Worked example: elastic constant C13 and mean nearest-neighbour distance of crystals of space group R-3m

Using UPET 0.3.1 at the PET-MAD-S 1.6+D3(BJ) level, we computed the elastic constant C13 and mean nearest-neighbour distance of 9 crystals of space group R-3m. The table collects these results. The mean atomic mass in the table is not a result of the calculations. It follows from the formula alone.

\begin{tabular}{lrrr}
\hline
crystal & C13 (GPa) & mean nearest-neighbour distance (Å) & mean atomic mass (u) \\
\hline
CdPtBr6 & 7.88 & 2.52 & 98 \\
KLaBr4 & 14.32 & 3.06 & 83 \\
PdPt3S8 & 23.47 & 2.38 & 79 \\
Sb2S3 & 25.87 & 2.70 & 68 \\
KSbS2 & 26.94 & 2.88 & 56 \\
AgHF2 & 57.92 & 1.46 & 37 \\
YAlN2 & 83.33 & 2.19 & 36 \\
B6Sb & 50.68 & 1.80 & 27 \\
Si3C3N8 & 90.35 & 1.62 & 17 \\
\hline
\end{tabular}

Compare the mean atomic mass with the elastic constant C13: where the first is higher, the second is usually lower. AgHF2 and B6Sb go against this. The mean atomic mass is higher for AgHF2 (37 u) than for B6Sb (27 u), whereas the elastic constant C13 of AgHF2, 57.92 GPa, is higher than that of B6Sb, 50.68 GPa. The elastic constant C13 is highest for Si3C3N8, at 90.35 GPa, and lowest for CdPtBr6, at 7.88 GPa.